The table collects calculated density and volume per atom for 15 crystals of three elements. The method was PET-OMat-S, and the program UPET. Note the difference in kind: the mean atomic mass comes from the formula, not from the calculations.

| crystal | mean atomic mass (u) | density (g/cm³) | volume per atom (Å³) |
|---|---|---|---|
| YHf2Ta (Pmm2) | 156.7 | 11.30 | 23.02 |
| LaAuSn (P6_3mc) | 151.5 | 9.50 | 26.48 |
| GeSnPb12 (R3m) | 191.3 | 7.65 | 41.49 |
| ZrTiGe2 (Amm2) | 71.1 | 6.63 | 17.81 |
| ZrTi2N3 (C2/c) | 38.2 | 6.01 | 10.54 |
| Fe8Co3Ni (Pm-3m) | 56.9 | 6.93 | 13.62 |
| TiVGe2 (Pmmm) | 61.0 | 6.59 | 15.38 |
| HfNb3N4 (Imm2) | 64.2 | 9.60 | 11.10 |
| YScN2 (R-3m) | 40.5 | 5.12 | 13.12 |
| AlGa5N6 (P3m1) | 38.3 | 5.50 | 11.57 |
| Pb4Se3S (P4/mmm) | 137.2 | 7.77 | 29.31 |
| Zr4Ge3Sn (P3m1) | 87.7 | 6.54 | 22.27 |
| ZnHg3Te4 (P-43m) | 147.2 | 6.99 | 34.96 |
| Al3Ga5N8 (P3m1) | 33.9 | 4.96 | 11.33 |
| Cr3RuAs4 (P2/m) | 69.6 | 7.12 | 16.23 |

As a rule, though not always, the crystals whose mean atomic mass is higher are also those whose density is higher. Compare ZnHg3Te4 with HfNb3N4. The mean atomic mass of ZnHg3Te4 is 147.2 u, that of HfNb3N4 64.2 u, and yet the density of ZnHg3Te4 (6.99 g/cm³) is lower than that of HfNb3N4 (9.60 g/cm³). Density is the mean atomic mass divided by the volume per atom. For ZnHg3Te4 the mean atomic mass is larger than for HfNb3N4, but the volume per atom is 34.96 Å³ against 11.10 Å³, and this extra room is why ZnHg3Te4 ends up less dense. The density ranges from 4.96 g/cm³ for Al3Ga5N8 to 11.30 g/cm³ for YHf2Ta.